### Calculated bulk modulus and formation energy across crystals of space group I4mm that contain oxygen

The values of bulk modulus and formation energy in the table come from MACE-MPA-0 calculations in MACE on 14 crystals of space group I4mm that contain oxygen.

```
crystal      bulk modulus (GPa)  formation energy (eV/atom)
Ba4BiPO                      34                      -1.459
BaSrCa2Sb2O                  43                      -1.693
Mg2ZnHgO4                   122                      -1.751
Zr3HfSi4O4                  187                      -1.830
TiSnPb2O6                    76                      -1.986
BaSrRuO4                    103                      -2.169
HfTiN2O                     130                      -2.185
SrGdCuO4                    134                      -2.337
CaGdCuO4                    152                      -2.352
LaGdCuO4                    136                      -2.787
Sr3NbGaO7                    96                      -2.796
BaSrNbO4                     99                      -2.850
Sr3HfSnO7                   130                      -2.936
LaCeTeO2                     64                      -3.033
```

The formation energy reaches its maximum for Ba4BiPO (-1.459 eV/atom) and its minimum for LaCeTeO2 (-3.033 eV/atom). In this table, the formation energy and the bulk modulus show no clear relation.